# A computational survey of net spin moment per atom, density of states near the Fermi level and formation energy in crystals of four elements

Using PBE within Quantum ESPRESSO, we calculated the net spin moment per atom, density of states near the Fermi level and formation energy of 12 crystals of four elements. The results are collected in the table.

```
crystal,structure,net moment per atom (μB),DOS within 0.2 eV of the Fermi level (states/eV per atom),formation energy (eV/atom)
AlFeNiRu,F-43m,1.04,0.785,-0.305
MnFeNi3Pd3,Amm2,1.21,0.692,-0.115
TiCrCN,R3m,0.49,0.645,-0.744
Mn6Ni2CN,P4/mmm,1.72,0.622,-0.080
Zr2VIr3Si3,Amm2,0.18,0.517,-0.938
CdCuC2O6,R-3,0.10,0.496,-1.165
LaTiBi2O6,P3m1,0.10,0.365,-1.934
Ba2LaIrO6,R-3,0.20,0.362,-2.290
ZrHf2CrC4,C2/m,0.21,0.329,-0.594
Ba2ZrRuO6,Fm-3m,0.20,0.274,-2.541
LuFeBiO,P4/nmm,0.68,0.251,-1.496
LaLu2TiO6,P3m1,0.10,0.200,-3.213
```

Crystals with a higher formation energy tend to have a higher density of states near the Fermi level. This tendency is not without exceptions. Although ZrHf2CrC4 has the higher formation energy (−0.594 eV/atom against −1.165 eV/atom for CdCuC2O6), its density of states near the Fermi level of 0.329 states/eV per atom is lower than that of CdCuC2O6, 0.496 states/eV per atom.

For the 3 entries that contain nickel, the mean density of states near the Fermi level amounts to 0.700 states/eV per atom, as against 0.382 states/eV per atom for the rest. The density of states near the Fermi level ranges from 0.200 states/eV per atom for LaLu2TiO6 to 0.785 states/eV per atom for AlFeNiRu.